Table: effective electron mass, volume per atom and effective hole mass for crystals of space group R-3m

What follows are 9 crystals of space group R-3m with their effective electron mass, volume per atom and effective hole mass. Every value comes from our own PBEsol calculations in VASP.

| crystal | electron mass (mₑ) | volume per atom (Å³) | hole mass (mₑ) |
|---|---|---|---|
| CaPbS2 | 0.26 | 24.2 | 0.3 |
| InAg7O4 | 0.22 | 17.5 | 0.3 |
| Li9P2N | 0.37 | 16.3 | 0.9 |
| ScTlS2 | 0.88 | 22.3 | 0.3 |
| Cs2Cd2Br3F3 | 0.22 | 25.1 | 0.5 |
| Ti3Cd2O8 | 0.47 | 12.6 | 1.9 |
| Pb5Te2S3 | 0.12 | 28.5 | 0.1 |
| Y2Al3N5 | 0.34 | 10.7 | 0.4 |
| Mg2PI | 0.26 | 23.1 | 0.4 |

The effective electron mass and the volume per atom mostly move in opposite directions here, with a few crystals out of step. For ScTlS2 and Y2Al3N5 the rule breaks down. The effective electron mass is 0.88 mₑ for ScTlS2 and 0.34 mₑ for Y2Al3N5, while the volume per atom is 22.3 Å³ for ScTlS2 and 10.7 Å³ for Y2Al3N5, so the volume per atom of ScTlS2 is larger. We see the same kind of break with CaPbS2 and InAg7O4 too. For effective electron mass, CaPbS2 has 0.26 mₑ and InAg7O4 has 0.22 mₑ, so the effective electron mass of CaPbS2 is larger. For volume per atom, however, CaPbS2 has 24.2 Å³ and InAg7O4 has 17.5 Å³, which means the volume per atom of CaPbS2 is larger. Of all the entries, Pb5Te2S3 has the largest volume per atom, at 28.5 Å³, and Y2Al3N5 has the smallest, at 10.7 Å³.